## A table of crystals of space group P3m1 that contain carbon with their density of states near the Fermi level, lattice parameter a and density

Here we collect 14 crystals of space group P3m1 that contain carbon together with their density of states near the Fermi level, lattice parameter a and density. Every value was calculated with PBEsol, using Quantum ESPRESSO 7.5.

| crystal | DOS within 0.2 eV of the Fermi level (states/eV per atom) | a (Å) | density (g/cm³) |
|---|---|---|---|
| MoSi2C3 | 0.24 | 3.092 | 4.71 |
| Ge5C | 0.10 | 3.766 | 5.44 |
| Si2Sn3C3 | 0.22 | 3.515 | 5.64 |
| ZrTi2CN2 | 0.37 | 3.090 | 6.05 |
| TiSn2C3 | 0.51 | 3.107 | 6.23 |
| SiGePbC | 0.13 | 3.791 | 6.78 |
| Nb3VC2N2 | 0.58 | 2.935 | 7.61 |
| ZrMoCN | 0.68 | 3.021 | 7.82 |
| Nb4MoCN4 | 0.23 | 2.934 | 8.40 |
| Nb2Mo2As3C | 0.42 | 3.179 | 8.60 |
| Ti2WCN2 | 0.45 | 3.003 | 9.15 |
| WMoGeC | 0.37 | 2.987 | 11.85 |
| Ta3VCN3 | 0.42 | 2.907 | 13.11 |
| VW3CN3 | 0.43 | 2.840 | 13.96 |

On the whole, the density is lower where the lattice parameter a is larger, although this is a tendency and not a strict rule. One exception: SiGePbC has a larger lattice parameter a than MoSi2C3 (3.791 Å against 3.092 Å), while its density is higher (6.78 g/cm³ against 4.71 g/cm³). Averaged over the 3 crystals that contain germanium, the lattice parameter a is 3.515 Å, compared with 3.057 Å for the remaining crystals.